## Values of maximum shift of a host atom, maximum atomic spin moment and outward shift of the neighbours for gallium vacancies

Calculations with PBE in VASP 6.6.1 gave maximum shift of a host atom, maximum atomic spin moment and outward shift of the neighbours for 11 gallium vacancies. The table collects the results.

| crystal | crystal structure | defect | max. shift of a host atom (Å) | max. spin moment of an atom (μB) | mean outward shift of neighbours (Å) |
|---|---|---|---|---|---|
| ZnGa2Te4 | I-4 | Ga vacancy (site 2 of 2), cell of 34 atoms | 0.88 | 0.23 | -0.487 |
| CsGaS2 | C2/c | Ga vacancy, cell of 31 atoms | 0.89 | 0.23 | -0.121 |
| GaF3 | R-3c | Ga vacancy, cell of 31 atoms | 0.60 | 0.44 | -0.009 |
| Al3GaO6 | R-3 | Ga vacancy, cell of 39 atoms | 0.13 | 0.28 | 0.122 |
| Al2GaInN4 | Pm | Ga vacancy, cell of 31 atoms | 0.28 | 0.45 | 0.151 |
| AlGa3O6 | R3 | Ga vacancy (site 1 of 3), cell of 39 atoms | 0.35 | 0.41 | 0.174 |
| GaAlN2 | P3m1 | Ga vacancy, cell of 35 atoms | 0.20 | 0.43 | 0.177 |
| GaIn3O6 | R3 | Ga vacancy, cell of 39 atoms | 0.26 | 0.33 | 0.218 |
| Al2Ga3InN6 | P3m1 | Ga vacancy (site 2 of 3), cell of 35 atoms | 0.27 | 0.50 | 0.249 |
| Ga4InN5 | R3m | Ga vacancy (site 4 of 4), cell of 29 atoms | 0.27 | 0.47 | 0.262 |
| GaIn3N4 | P3m1 | Ga vacancy, cell of 31 atoms | 0.33 | 0.49 | 0.328 |

The 5 crystals that contain nitrogen have a mean maximum atomic spin moment of 0.47 μB. For the others the mean is 0.32 μB. The table shows a tendency. As the maximum atomic spin moment grows, the outward shift of the neighbours mostly grows as well. The tendency fails for the Ga vacancy in GaF3 and the Ga vacancy in GaIn3O6. The maximum atomic spin moment is 0.44 μB for the Ga vacancy in GaF3 and 0.33 μB for the Ga vacancy in GaIn3O6. The outward shift of the neighbours is -0.009 Å for the Ga vacancy in GaF3 and 0.218 Å for the Ga vacancy in GaIn3O6, so that of the Ga vacancy in GaF3 is smaller.